# Crystals of space group Pm that contain selenium and their lattice parameter b, minimum direct gap and effective electron mass

The table below lists the lattice parameter b, minimum direct gap and effective electron mass of 6 crystals of space group Pm that contain selenium, as calculated with rev-vdW-DF2 in VASP 6.6.1. The mean atomic mass is obtained from the formula, not from the computational results.

```
crystal,b (Å),mean atomic mass (u),minimum direct gap (eV),electron mass (mₑ)
Sn4SeS3,4.067,81,0.890,0.211
WMoTe3Se,3.476,124,0.860,0.523
Ge6Sn2Se5S3,3.916,73,0.822,0.259
Mg2CdSn5Se8,4.137,87,0.722,0.256
Hf2Se3S,3.707,104,0.616,0.425
Ge7SnTe3Se5,4.063,88,0.600,0.263
```

As a rule, those crystals whose lattice parameter b is larger have an effective electron mass that is smaller. An exception is Mg2CdSn5Se8 compared with Sn4SeS3. Its lattice parameter b is larger: 4.137 Å versus 4.067 Å. Its effective electron mass is larger: 0.256 mₑ versus 0.211 mₑ. Among the crystals in the table, Mg2CdSn5Se8 has the largest lattice parameter b, at 4.137 Å, while WMoTe3Se has the smallest, at 3.476 Å.